## Films that contain arsenic: band gap, mean nearest-neighbour distance, density of states near the Fermi level and work function

The table lists the band gap, mean nearest-neighbour distance, density of states near the Fermi level and work function of 9 films that contain arsenic. All values were calculated with PBE in Quantum ESPRESSO 7.5.

```
crystal            crystal structure                     film  band gap (eV)  mean nearest-neighbour distance (Å)  DOS within 0.2 eV of the Fermi level (states/eV per atom)  work function (eV)
BaCuRuAs2(100)                 I-4m2                    6.2 Å            0.0                                2.558                                                      0.429                3.19
BaMn2As2(101)                 I4/mmm                    7.5 Å            0.0                                2.561                                                      0.691                3.80
BaAgRhAs2(100)                 I-4m2                    8.9 Å            0.0                                2.655                                                      0.489                3.86
HfGaNi2As(100)                  I4mm                    7.6 Å            0.0                                2.380                                                      0.690                3.96
In2BiAs(100)                       –  10 Å, As at the surface            0.0                                2.856                                                      0.296                4.23
LaPd2As2(100)                 I4/mmm                    4.3 Å            0.0                                2.592                                                      0.531                4.49
MnCoAs2(100)                  Pmn2_1                    5.2 Å            0.0                                2.342                                                      0.673                4.55
Mo5AsP4(10-10)                     –  14 Å, As at the surface            0.0                                2.420                                                      0.524                4.60
Ga3In3Bi4As2(001)                  –  15 Å, As at the surface            0.0                                2.932                                                      0.389                5.04
```

The mean nearest-neighbour distance and the density of states near the Fermi level tend to move in opposite directions. A crystal with a larger mean nearest-neighbour distance usually has a lower density of states near the Fermi level. BaMn2As2(101) does not fit the trend when compared with MnCoAs2(100). It has the larger mean nearest-neighbour distance of the two (2.561 Å and 2.342 Å). However, its density of states near the Fermi level is higher (0.691 states/eV per atom and 0.673 states/eV per atom). BaCuRuAs2(100) and BaMn2As2(101) have almost the same mean nearest-neighbour distance, 2.558 Å and 2.561 Å. But their density of states near the Fermi level is clearly different: 0.429 states/eV per atom for BaCuRuAs2(100) and 0.691 states/eV per atom for BaMn2As2(101).